## Films that contain magnesium: ionisation energy, electron affinity and minimum direct gap

Using PBE+D3(BJ) as implemented in GPAW, the ionisation energy, electron affinity and minimum direct gap were calculated for 10 films that contain magnesium. The results are shown below. Before these calculations, the structures were relaxed with a different method, PBE.

| crystal | crystal structure | film | ionisation energy (eV) | electron affinity (eV) | minimum direct gap (eV) |
|---|---|---|---|---|---|
| Mg2Sn2BiAs3(11-20) | – | 9 Å, Bi at the surface | 4.7 | 4.350 | 0.349 |
| Mg2PBr(11-20) | R3m | 16.9 Å | 5.0 | 4.175 | 0.863 |
| MgSnAs2(11-20) | – | 9 Å, As at the surface | 5.1 | 4.522 | 0.560 |
| MgTe2(111) | Pa-3 | 12.3 Å | 5.5 | 4.837 | 0.682 |
| MgCd2Te3(11-20) | P3m1 | 4.6 Å | 5.5 | 3.141 | 2.407 |
| MgTe(10-10) | wurtzite | 8.0 Å | 5.8 | 3.342 | 2.498 |
| MgZnSe2(11-20) | P3m1 | 6.2 Å | 6.0 | 3.541 | 2.466 |
| MgH2(100) | rutile | 13.5 Å | 6.0 | 2.677 | 3.651 |
| MgZn2SeS2(100) | I-4m2 | 8.0 Å | 6.0 | 3.728 | 2.308 |
| Mg2SeS(11-20) | P3m1 | 10.3 Å | 6.3 | 3.428 | 2.876 |

The electron affinity ranges from 2.677 eV for MgH2(100) up to 4.837 eV for MgTe2(111). If we order the crystals by minimum direct gap, the electron affinity mostly falls along the list. A case that runs against it is MgTe2(111), whose minimum direct gap of 0.682 eV exceeds the 0.349 eV of Mg2Sn2BiAs3(11-20), while its electron affinity of 4.837 eV is larger than the value for Mg2Sn2BiAs3(11-20), 4.350 eV.